## Density of states near the Fermi level, outward shift of the neighbours, defect formation energy and maximum shift of a host atom of point defects in crystals that contain tantalum

This memo covers 15 point defects in crystals that contain tantalum. Their density of states near the Fermi level, outward shift of the neighbours, defect formation energy and maximum shift of a host atom come from LDA calculations run in VASP and are given in the table that follows.

<table>
<tr><th>crystal</th><th>crystal structure</th><th>defect</th><th>DOS within 0.4 eV of the Fermi level (states/eV per atom)</th><th>mean outward shift of neighbours (Å)</th><th>defect formation energy (eV)</th><th>max. shift of a host atom (Å)</th></tr>
<tr><td>Ti2TaRu3</td><td>P4/mmm</td><td>Ru-on-Ti antisite, cell of 24 atoms</td><td>0.7</td><td>0.07</td><td>2.725</td><td>0.2</td></tr>
<tr><td>HfTaCN</td><td>R3m</td><td>N vacancy, cell of 27 atoms</td><td>0.3</td><td>0.04</td><td>3.020</td><td>0.1</td></tr>
<tr><td>ZrHfTa2Si4</td><td>Pmm2</td><td>Hf-on-Ta antisite (site 1 of 2), cell of 32 atoms</td><td>0.5</td><td>0.03</td><td>-0.274</td><td>0.1</td></tr>
<tr><td>Ta6CN2</td><td>P312</td><td>N vacancy (site 2 of 2), cell of 26 atoms</td><td>0.4</td><td>0.01</td><td>4.481</td><td>0.0</td></tr>
<tr><td>TaNbN2</td><td>P-6m2</td><td>Nb-on-Ta antisite, cell of 36 atoms</td><td>0.1</td><td>0.01</td><td>-0.031</td><td>0.0</td></tr>
<tr><td>TaNb2N3</td><td>P-6m2</td><td>Nb-on-Ta antisite, cell of 24 atoms</td><td>0.1</td><td>0.01</td><td>-0.031</td><td>0.0</td></tr>
<tr><td>TaNbC2</td><td>P-6m2</td><td>C vacancy (next to 2 Nb and 3 Ta), cell of 31 atoms</td><td>0.4</td><td>0.00</td><td>1.782</td><td>0.1</td></tr>
<tr><td>TiTaAl6</td><td>Cmmm</td><td>Ta vacancy, cell of 31 atoms</td><td>0.3</td><td>-0.01</td><td>2.219</td><td>0.1</td></tr>
<tr><td>TiTaCo6</td><td>P4/mmm</td><td>Co vacancy (next to 8 Co and 4 Ti), cell of 31 atoms</td><td>1.2</td><td>-0.02</td><td>2.482</td><td>0.1</td></tr>
<tr><td>Ta5Si3</td><td>I4/mcm</td><td>Si vacancy (10-fold site), cell of 31 atoms</td><td>0.4</td><td>-0.02</td><td>4.488</td><td>0.1</td></tr>
<tr><td>HfTaC2</td><td>R-3m</td><td>Ta-on-Hf antisite, cell of 28 atoms</td><td>0.3</td><td>-0.03</td><td>0.900</td><td>0.0</td></tr>
<tr><td>TaNbVN3</td><td>P3m1</td><td>V-on-Ta antisite, cell of 24 atoms</td><td>0.2</td><td>-0.03</td><td>0.055</td><td>0.0</td></tr>
<tr><td>ZrTaC2</td><td>R-3m</td><td>Ta-on-Zr antisite, cell of 28 atoms</td><td>0.3</td><td>-0.05</td><td>0.762</td><td>0.0</td></tr>
<tr><td>TaWMoP3</td><td>P3m1</td><td>Mo vacancy, cell of 23 atoms</td><td>0.4</td><td>-0.08</td><td>2.500</td><td>0.1</td></tr>
<tr><td>TaNbRu6</td><td>P4/mmm</td><td>Ta vacancy, cell of 31 atoms</td><td>1.2</td><td>-0.08</td><td>4.841</td><td>0.1</td></tr>
</table>

Comparing the maximum shift of a host atom column with the outward shift of the neighbours column, we find no clear pattern between the two.

Each defect is taken as neutral, and its energy is given for exchange of atoms with the pure elements.